Listed below are 17 crystals that contain zinc together with their band gaps. These values were obtained from calculations with TPSS performed in VASP. These calculations were performed on structures relaxed in advance with PBEsol. The column for the mean atomic mass was determined by the formula of each compound, not by the calculations.

| crystal | mean atomic mass (u) | band gap (eV) |
|---|---|---|
| ZnSiO3 (Ibam) | 28 | 3.78 |
| ZnCdW2O8 (P2) | 56 | 2.92 |
| HfZn2GeO6 (R3) | 48 | 2.91 |
| MgZnSeS (P3m1) | 50 | 2.11 |
| MgZnO2 (P3m1) | 30 | 1.82 |
| MgZnO2 (R3m) | 30 | 1.71 |
| ZnTe (wurtzite) | 96 | 1.60 |
| Zn2CdSe3 (I-4m2) | 80 | 1.17 |
| ZnCd3Te4 (P-4m2) | 114 | 1.03 |
| MgZn2CdO4 (Pm) | 41 | 0.91 |
| MgZnIr4O8 (F-43m) | 70 | 0.86 |
| MgZnCd4N4 (P4/mmm) | 60 | 0.00 |
| MnZnTe2 (Pmmm) | 94 | 0.00 |
| Zn2Pb (P6_3/mmc) | 113 | 0.00 |
| ZnSiB2C (Pmn2_1) | 25 | 0.00 |
| ZnInB4 (Pmmm) | 37 | 0.00 |
| ZnGeB4 (Pmmm) | 30 | 0.00 |

The band gap did not follow the mean atomic mass in any recognizable way among these crystals. Averaged over the 7 crystals that contain oxygen, the band gap was 2.13 eV, compared with 0.59 eV for the remaining crystals.